## Computed band gap and effective electron mass of crystals of four elements

For 7 crystals of four elements we computed the band gap and effective electron mass at the PBE level in VASP. The results are given in the following table. The mean atomic mass needs no calculation of this kind, since the formula fixes it.

| crystal | structure | band gap (eV) | electron mass (mₑ) | mean atomic mass (u) |
|---|---|---|---|---|
| Si2GeSnO8 | P3m1 | 2.87 | 0.561 | 31.29 |
| La2YAlO6 | P4/mmm | 1.88 | 0.773 | 48.97 |
| K2Zn3P2Cl2 | Ima2 | 2.22 | 0.327 | 45.24 |
| Na2VBiO6 | R3 | 0.59 | 1.135 | 40.19 |
| Cd2PbSe2S | Imm2 | 1.55 | 0.382 | 103.67 |
| Zn4Te2SeS | R3m | 0.38 | 0.089 | 78.47 |
| ZrTiZn2O6 | C2/m | 2.26 | 1.244 | 36.58 |

On the whole, the mean atomic mass goes down as the band gap goes up: where the band gap is larger, the mean atomic mass is mostly lower. The trend does not hold for La2YAlO6 and Na2VBiO6. The band gap is 1.88 eV for La2YAlO6 and 0.59 eV for Na2VBiO6, while the mean atomic mass is 48.97 u for La2YAlO6, which is higher than the 40.19 u of Na2VBiO6. Looking at the band gap, Si2GeSnO8 comes out on top with 2.87 eV, and Zn4Te2SeS comes last with 0.38 eV. Measured band gaps are usually larger than those calculated with PBE. Keep in mind that these calculations say nothing about whether each crystal can actually be made. Some are known only on paper.